# Computed maximum shift of a host atom and defect formation energy across oxygen interstitials

For 10 oxygen interstitials, the table gives the maximum shift of a host atom and defect formation energy. These are calculated values, obtained with r2SCAN+D3(BJ) in the unnamed plane-wave code.

| crystal | crystal structure | defect | max. shift of a host atom (Å) | defect formation energy (eV) |
|---|---|---|---|---|
| Hf2Pd | antifluorite | O interstitial, cell of 25 atoms | 0.142 | −3.5 |
| Hf3CN2 | I4/mmm | O interstitial, cell of 31 atoms | 0.282 | 0.1 |
| Se | P3_221 | O interstitial, cell of 28 atoms | 0.463 | −0.1 |
| SiGeSn | P3m1 | O interstitial, cell of 25 atoms | 0.525 | −2.1 |
| ZrSiC2 | R3m | O interstitial, cell of 65 atoms | 0.564 | −2.8 |
| TaSe2 | P6_3/mmc | O interstitial, cell of 25 atoms | 0.565 | −1.4 |
| TaWMo2S8 | Imm2 | O interstitial, cell of 25 atoms | 0.632 | 0.1 |
| MgZnO2 | P3m1 | O interstitial, cell of 37 atoms | 0.801 | 1.7 |
| Th2SiGeO8 | I-4m2 | O interstitial, cell of 49 atoms | 0.971 | 1.4 |
| WMoSe2S2 | P3m1 | O interstitial, cell of 37 atoms | 1.652 | 0.1 |

The highest defect formation energy in the table belongs to the O interstitial in MgZnO2, at 1.7 eV. At the other end, the O interstitial in Hf2Pd has the lowest defect formation energy, at −3.5 eV. Crystals with a larger maximum shift of a host atom tend to have a higher defect formation energy as well, though the trend has exceptions. A case that breaks the pattern is the O interstitial in ZrSiC2. Its maximum shift of a host atom of 0.564 Å is larger than the 0.282 Å of the O interstitial in Hf3CN2, and yet its defect formation energy, at −2.8 eV, is lower than the 0.1 eV of the O interstitial in Hf3CN2. Likewise, the O interstitial in WMoSe2S2 has a larger maximum shift of a host atom than the O interstitial in MgZnO2 (1.652 Å and 0.801 Å), while its defect formation energy of 0.1 eV is lower than the 1.7 eV found for the O interstitial in MgZnO2. Defect energies are given for neutral defects, with atoms exchanged with the pure elements.